Density of states near the Fermi level and distance to the site's neighbours of point defects in crystals that contain thallium

The table lists density of states near the Fermi level and distance to the site's neighbours for 16 point defects in crystals that contain thallium. All values were calculated with PBEsol in VASP 6.6.1.

| crystal | crystal structure | defect | DOS within 0.4 eV of the Fermi level (states/eV per atom) | mean distance to neighbours (Å) |
|---|---|---|---|---|
| AlTlNi6N2 | P4/mmm | 16.7% Zn | 0.6 | 2.034 |
| BaMg2Tl | Heusler | Hg-doped, cell of 32 atoms | 0.4 | 3.199 |
| MgTl | CsCl type | 12.5% Sn | 0.4 | 3.148 |
| Hf2TlC | P6_3/mmc | B-doped, cell of 32 atoms | 0.3 | 2.292 |
| HfAlTlBi2 | P-4m2 | Ge-doped, cell of 25 atoms | 0.6 | 2.731 |
| TlW6O18 | P6mm | Mn-doped, cell of 25 atoms | 0.1 | 1.865 |
| TlCu2Se2 | I4/mmm | 10% S | 0.5 | 2.308 |
| TlNi2S2 | I4/mmm | Fe-doped, cell of 25 atoms | 0.9 | 2.190 |
| Tl2BiSb | P4/mmm | S-doped, cell of 32 atoms | 0.5 | 3.357 |
| TlNi2Se2 | I4/mmm | S-doped, cell of 25 atoms | 0.9 | 2.187 |
| NaTl | Fd-3m | 12.5% In | 0.3 | 3.213 |
| LiTlNi2 | P6_3/mmc | Cd-doped, cell of 24 atoms | 0.7 | 2.559 |
| Lu2TlAg | Heusler | 25% Au | 0.7 | 3.088 |
| TlCu2Te2 | I4/mmm | Cd-doped, cell of 25 atoms | 0.3 | 2.846 |
| LiTlGe | P6_3mc | 25% Sn | 0.3 | 3.055 |
| Ca2LiTl | Heusler | Ge-doped, cell of 32 atoms | 0.5 | 3.210 |

No clear trend connects density of states near the Fermi level with distance to the site's neighbours for these crystals. The largest distance to the site's neighbours is that of S-doped Tl2BiSb, at 3.357 Å. The smallest distance to the site's neighbours is that of Mn-doped TlW6O18, at 1.865 Å. The 4 crystals that contain nickel have a mean distance to the site's neighbours of 2.242 Å. The others have a mean distance to the site's neighbours of 2.859 Å.